Listed below are 11 crystals that contain silicon with their volume per atom and density. All values were calculated with PBE in the unnamed code.

| crystal | structure | volume per atom (Å³) | density (g/cm³) |
|---|---|---|---|
| IrRuSi3 | P4mm | 17.2 | 7.27 |
| Si3Br | Cu3Au type | 18.8 | 3.63 |
| Si3Sb2 | R-3c | 25.6 | 4.25 |
| Nb4Si | Pm-3m | 20.2 | 6.58 |
| SiC | CsCl type | 9.2 | 3.61 |
| Mo2Si5 | R-3m | 23.4 | 3.37 |
| Al2Si | P4_2/mmc | 20.0 | 2.27 |
| Lu2SiF3 | I4/mmm | 18.4 | 6.53 |
| ZrSi3O8 | P-42m | 13.2 | 3.18 |
| WSi | CsCl type | 14.3 | 12.30 |
| W3Si2 | P4/mbm | 14.6 | 13.86 |

When the crystals are compared by volume per atom and by density, no clear connection between the two is found. The mean atomic mass, taken in u, divided by the volume per atom, taken in Å³, gives the density once it is multiplied by 1.6605, which yields g/cm³. Of all crystals listed, Si3Sb2 has the largest volume per atom, at 25.6 Å³, and SiC the smallest, at 9.2 Å³.

The densities here are likely slightly too low, since PBE usually gives volumes slightly larger than measured.